**A computational survey of density of states near the Fermi level, band gap and surface energy in films with (11-20) faces that contain magnesium**

The following table summarizes calculated density of states near the Fermi level, band gap and surface energy for 8 films with (11-20) faces that contain magnesium. The calculations employed PBEsol as implemented in VASP 6.6.1.

| crystal | crystal structure | film | DOS within 0.2 eV of the Fermi level (states/eV per atom) | band gap (eV) | surface energy (J/m²) |
|---|---|---|---|---|---|
| MgBi(11-20) | WC type | 7.3 Å | 0.395 | 0.00 | 0.384 |
| CaMgSi(11-20) | P-6m2 | 6.9 Å | 0.725 | 0.00 | 1.000 |
| MgZr(11-20) | R-3m | 10.6 Å | 0.979 | 0.00 | 1.457 |
| MgPb2(11-20) | P-6m2 | 5.2 Å | 0.425 | 0.00 | 0.442 |
| MgMnMo2N4(11-20) | P-3m1 | 7.1 Å | 0.482 | 0.00 | 2.921 |
| LuMg(11-20) | WC type | 6.5 Å | 1.642 | 0.00 | 0.980 |
| Mg4AlSb(11-20) | R-3m | 7.0 Å | 0.461 | 0.00 | 0.681 |
| Li2Mg4CoAu(11-20) | R-3m | 4.5 Å | 0.559 | 0.00 | 0.911 |

The highest surface energy in the table, 2.921 J/m², belongs to MgMnMo2N4(11-20), and the lowest, 0.384 J/m², to MgBi(11-20). The surface energy generally follows the density of states near the Fermi level, being higher in crystals whose density of states near the Fermi level is higher. One departure from the trend concerns LuMg(11-20) and MgMnMo2N4(11-20): the density of states near the Fermi level of LuMg(11-20) is higher (1.642 states/eV per atom versus 0.482 states/eV per atom), yet its surface energy (0.980 J/m²) is lower than that of MgMnMo2N4(11-20) (2.921 J/m²).